What follows are 6 crystals of space group P-6m2 that contain tellurium with their lattice parameter a, minimum optical phonon frequency and Poisson's ratio. Every value comes from our own MACE-MPA-0+D3(BJ) calculations in MACE.

```
crystal    a (Å)  min. optical phonon at Γ (cm⁻¹)  Poisson's ratio
WMoTe2S2  3.2986                               16           0.2149
WMoTe4    3.5050                               20           0.2517
Al2TeSe   3.9159                               23           0.2676
MoTeSe    3.3913                               20           0.2689
GaInTe2   4.1804                               18           0.2720
GaInTeSe  4.0050                               19           0.2800
```

No crystal in the table has a minimum optical phonon frequency above that of Al2TeSe (23 cm⁻¹) or below that of WMoTe2S2 (16 cm⁻¹). Knowing the lattice parameter a of a crystal here does not tell you much about its minimum optical phonon frequency.